# Work function and density of states near the Fermi level for a set of films that contain germanium

For 11 films that contain germanium, the work function and density of states near the Fermi level were calculated with PBE in CP2K, and the results are collected in the table. The crystal structures had been relaxed with PBEsol before these calculations.

| crystal | crystal structure | film | work function (eV) | DOS within 0.2 eV of the Fermi level (states/eV per atom) |
|---|---|---|---|---|
| CdCuGe(010) | Ima2 | 6.3 Å | 4.16 | 0.4 |
| Si2Ge3C(010) | Cm | 5.4 Å | 5.00 | 0.4 |
| W3Si4Ge2(001) | C2/m | 18.0 Å | 4.12 | 0.4 |
| Si3Ge2C(11-20) | P3m1 | 5.5 Å | 4.76 | 0.4 |
| NiPd2IrGe2(001) | P-4m2 | 19.1 Å | 4.62 | 0.5 |
| Ni2SiGe(010) | Pmc2_1 | 11.2 Å | 4.39 | 0.5 |
| RhGe(001) | P2_13 | 9.7 Å | 4.48 | 0.5 |
| Ta3Si2Ge4(001) | C222 | 13.4 Å | 4.51 | 0.7 |
| SrNi2Ge2(101) | I4/mmm | 11.5 Å | 4.46 | 0.7 |
| TiGeSb(100) | P4/nmm | 3.7 Å | 4.45 | 0.9 |
| WSiGe(010) | Pmmn | 4.0 Å | 4.58 | 1.1 |

Knowing the work function of a crystal in this table says little about its density of states near the Fermi level. The work function does not settle the density of states near the Fermi level, as RhGe(001) and TiGeSb(100) show. Their work function is close (4.48 eV against 4.45 eV), while their density of states near the Fermi level is 0.5 states/eV per atom against 0.9 states/eV per atom. Of the crystals in the table, Si2Ge3C(010) has the largest work function at 5.00 eV, and W3Si4Ge2(001) has the smallest, at 4.12 eV.